**Values of formation energy and Poisson's ratio calculated for crystals that contain silver**

The formation energy and Poisson's ratio reported here for 7 crystals that contain silver are calculated values. They were obtained with VASP, using PBEsol.

| crystal | structure | formation energy (eV/atom) | Poisson's ratio |
|---|---|---|---|
| NaAgCl2 | R3m | −1.070 | 0.4484 |
| KNa2AgO2 | I4mm | −1.022 | 0.4143 |
| AgInTe2 | I-42d | −0.222 | 0.3538 |
| NbAg3Te2S2 | Cmm2 | −0.188 | 0.2862 |
| ZrAg | P4/nmm | −0.152 | 0.3082 |
| TaCo2Ag | P4/mmm | 0.044 | 0.2983 |
| Co2Ag | I4/mmm | 0.271 | 0.3188 |

With 0.271 eV/atom, Co2Ag has the highest formation energy of all crystals in the table, whereas the formation energy of NaAgCl2 is lowest, at −1.070 eV/atom. Where the formation energy is higher, the Poisson's ratio is mostly lower. This trend is not followed by Co2Ag and NbAg3Te2S2. For Co2Ag, the formation energy is 0.271 eV/atom and the Poisson's ratio is 0.3188, while for NbAg3Te2S2 they are −0.188 eV/atom and 0.2862. Thus the formation energy of Co2Ag is higher, but its Poisson's ratio is higher.